## Crystals of four elements: mean nearest-neighbour distances

For 14 crystals of four elements, the table gives the mean nearest-neighbour distances, as calculated with PBE in SIESTA. Unlike the other columns, the mean atomic mass is not a result of the calculations but of the formula.

```
crystal      structure  mean atomic mass (u)  mean nearest-neighbour distance (Å)
Cu4Au3PdSn4       Amm2                   119                                 2.70
AlIn6Sb2As5         Cm                    95                                 2.67
Ti6TaNbSi8        Cmmm                    49                                 2.61
CoNiPtRu          Pmmm                   103                                 2.60
LaLuRu6Si4      P6/mmm                    86                                 2.57
Cs2GaBSe6         P2_1                    82                                 2.53
AlSbAsP           P3m1                    64                                 2.52
Ti4AlSnC2        P-6m2                    45                                 2.33
HfMo2CN2          P3m1                    68                                 2.18
GaInAsN           P3m1                    68                                 2.18
Hf2NbGeO8         C2/m                    54                                 2.14
Cd2GeSnO6           R3                    51                                 2.03
AlGa2In3N6        P3m1                    50                                 2.02
AlGa2InO6           Cm                    38                                 1.88
```

Cu4Au3PdSn4 has the largest mean nearest-neighbour distance in the table, 2.70 Å, and AlGa2InO6 the smallest, 1.88 Å. Mean atomic mass and mean nearest-neighbour distance mostly rise together: a higher mean atomic mass usually means a larger mean nearest-neighbour distance. HfMo2CN2 and Ti6TaNbSi8 go against this. HfMo2CN2 has the higher mean atomic mass (68 u against 49 u), yet its mean nearest-neighbour distance is smaller: 2.18 Å against 2.61 Å. The tendency fails for Hf2NbGeO8 and Ti4AlSnC2 too: with 54 u against 45 u, Hf2NbGeO8 has the higher mean atomic mass, but with 2.14 Å against 2.33 Å, its mean nearest-neighbour distance is smaller than that of Ti4AlSnC2.